# A table of lattice parameter a and formation energy for crystals of space group P-3m1

For 7 crystals of space group P-3m1, the lattice parameter a and formation energy were calculated with revPBE using VASP 6.6.1, and the results are collected in the following table.

| crystal | a (Å) | formation energy (eV/atom) |
|---|---|---|
| Zn2PbSe2S | 3.9357 | −0.3783 |
| MgNb2Pb3O9 | 5.7918 | −1.9712 |
| Ba3MgNb2O9 | 5.8757 | −2.7682 |
| Sr3MgNb2O9 | 5.7431 | −2.7934 |
| Mg2PbSe2S | 4.0022 | −0.9614 |
| SiGe | 3.9744 | 0.0411 |
| Cd2PbSe2S | 4.1460 | −0.4586 |

- Ba3MgNb2O9 has the largest lattice parameter a in the table, 5.8757 Å, and Zn2PbSe2S the smallest lattice parameter a, 3.9357 Å.
- In most cases, a crystal with a higher formation energy has a smaller lattice parameter a.
- For MgNb2Pb3O9 and Sr3MgNb2O9 the tendency does not hold. With −1.9712 eV/atom, the formation energy of MgNb2Pb3O9 is higher than the −2.7934 eV/atom of Sr3MgNb2O9, yet its lattice parameter a, 5.7918 Å, is larger than 5.7431 Å.
- A mean lattice parameter a of 5.8035 Å is found for the 3 crystals that contain niobium, compared with 4.0146 Å for the others.